The table lists product of resistivity and mean free path, lattice parameter c, Drude plasma energy and basal-plane phonon-limited resistivity at 300 K for 10 crystals of the WC type, calculated with PBEsol in the unnamed plane-wave code.

```
crystal  resistivity × mean free path (×10⁻¹⁶ Ω m²)  c (Å)  Drude plasma energy (eV)  basal-plane phonon-limited resistivity at 300 K (μΩ cm)
RhRu                                          4.835   4.28                       7.6                                                      9.0
MoN                                           5.495   2.83                       7.8                                                     19.7
AlRu                                          7.843   3.88                       7.2                                                     21.2
NbS                                           7.899   3.29                       6.3                                                     20.2
LiAg                                          9.184   4.41                       7.5                                                      5.5
LiPt                                          9.698   4.22                       6.9                                                      3.2
MoSb                                         14.358   3.58                       4.4                                                     21.7
WSi                                          17.690   3.51                       3.9                                                     18.8
WGe                                          21.362   3.58                       3.6                                                     22.0
WC                                           24.801   2.83                       3.3                                                     11.1
```

As a rule, the Drude plasma energy is lower in crystals whose product of resistivity and mean free path is larger. An exception: MoN has a larger product of resistivity and mean free path than RhRu (5.495 ×10⁻¹⁶ Ω m², 4.835 ×10⁻¹⁶ Ω m²), while its Drude plasma energy of 7.8 eV is higher than the 7.6 eV of RhRu. At the top of the Drude plasma energy range is MoN with 7.8 eV. At the bottom is WC with 3.3 eV.